**Outward shift of the neighbours and maximum shift of a host atom of point defects in crystals that contain phosphorus: calculated values**

The table lists the outward shift of the neighbours and maximum shift of a host atom of 15 point defects in crystals that contain phosphorus, as calculated with PET-MAD-S 1.6+D3(BJ) in UPET.

\begin{tabular}{lrrrr}
\hline
crystal & crystal structure & defect & mean outward shift of neighbours (Å) & max. shift of a host atom (Å) \\
\hline
AlGa3Sb2P2 & Cm & Sb vacancy (next to 2 Al and 2 Ga), cell of 31 atoms & -0.414 & 0.765 \\
In2AsP & Pmm2 & As vacancy, +1\% biaxial strain in the (100) plane, cell of 31 atoms & -0.372 & 0.509 \\
Al2Ga2SbP3 & R3m & Sb vacancy, cell of 31 atoms & -0.252 & 0.498 \\
Al4SbAs2P & P-42m & As-on-Sb antisite, cell of 64 atoms & -0.130 & 0.130 \\
GaIn3P4 & Cm & Ga-on-P antisite (site 2 of 4), cell of 32 atoms & 0.031 & 0.082 \\
Al2Ga4As3P3 & P1 & P-on-Ga antisite (site 2 of 4), cell of 36 atoms & -0.062 & 0.076 \\
GaP & R-3m & P-on-Ga antisite, cell of 28 atoms & -0.032 & 0.071 \\
Al3In2As3P2 & R3m & P-on-As antisite (site 2 of 3), cell of 30 atoms & -0.055 & 0.059 \\
Al2GaAsP2 & P3m1 & P-on-As antisite, cell of 24 atoms & -0.049 & 0.059 \\
AlGa2As2P & P3m1 & Ga-on-As antisite (next to 3 Al and 1 Ga), cell of 24 atoms & 0.020 & 0.054 \\
NbP & I4\_1md & P vacancy, cell of 35 atoms & -0.002 & 0.051 \\
In4As3P & Amm2 & As-on-In antisite (next to 2 As and 2 P), cell of 32 atoms & -0.034 & 0.047 \\
AlGa7As6P2 & R3 & Al-on-Ga antisite (site 2 of 3), cell of 32 atoms & -0.001 & 0.017 \\
WMoP2Cl2 & P3m1 & Mo-on-W antisite, +2.25\% biaxial strain in the (0001) plane, cell of 24 atoms & -0.001 & 0.011 \\
Al3Ga2P5 & Imm2 & Ga-on-Al antisite (site 1 of 2), cell of 30 atoms & -0.002 & 0.004 \\
\hline
\end{tabular}

A tendency is seen for the maximum shift of a host atom to fall as the outward shift of the neighbours rises: a larger outward shift of the neighbours mostly goes with a smaller maximum shift of a host atom. One exception is given by the Ga-on-P antisite in GaIn3P4, whose outward shift of the neighbours (0.031 Å) is larger than that of the As-on-In antisite in In4As3P (−0.034 Å) while its maximum shift of a host atom (0.082 Å) is larger than that of the As-on-In antisite in In4As3P (0.047 Å). For the Sb vacancy in AlGa3Sb2P2 a maximum shift of a host atom of 0.765 Å was obtained, the largest in the set, and for the Ga-on-Al antisite in Al3Ga2P5 one of 0.004 Å, the smallest.